### Results for point defects in crystals that contain arsenic: change in volume per atom, maximum gap near the Fermi level and distance to the site's neighbours

Below are 8 point defects in crystals that contain arsenic with their change in volume per atom, maximum gap near the Fermi level and distance to the site's neighbours, as calculated in the unnamed plane-wave code with r2SCAN.

```
crystal      crystal structure                                             defect  change in volume (%)  max. gap near the Fermi level (eV)  mean distance to neighbours (Å)
Ga7InAs8                    Cm                          C-doped, cell of 32 atoms                -3.781                                 0.6                           2.0775
Al4Ga2As3P3               P3m1                         Be-doped, cell of 48 atoms                -1.095                                 1.5                           2.2581
Al3B2AsP4                  R3m                          O-doped, cell of 40 atoms                 0.690                                 0.6                           2.2635
GaAlAs2                     Cm                         Si-doped, cell of 36 atoms                -0.256                                 1.6                           2.4046
Al4As3P                   Amm2                         Ge-doped, cell of 64 atoms                 0.518                                 1.5                           2.4455
Mg2Si2AsP3                  C2                         Sb-doped, cell of 64 atoms                 0.793                                 1.5                           2.6363
Mg2AsI                    P3m1  25% Te, −0.75% biaxial strain in the (0001) plane                -1.063                                 1.8                           2.7690
Ca2Mg4AsN3                  Cm                         La-doped, cell of 30 atoms                 5.080                                 0.3                           2.8225
```

The change in volume per atom ranges from -3.781 % for C-doped Ga7InAs8 up to 5.080 % for La-doped Ca2Mg4AsN3. There is a rough trend that the change in volume per atom is larger where the distance to the site's neighbours is larger.

Mg2AsI with 25% Te and O-doped Al3B2AsP4 go the other way. Although the distance to the site's neighbours of Mg2AsI with 25% Te (2.7690 Å) is larger than that of O-doped Al3B2AsP4 (2.2635 Å), the change in volume per atom of Mg2AsI with 25% Te (-1.063 %) is smaller than that of O-doped Al3B2AsP4 (0.690 %). Crystals that contain gallium (3 of them) have a mean change in volume per atom of -1.711 %, compared with 1.204 % for the others.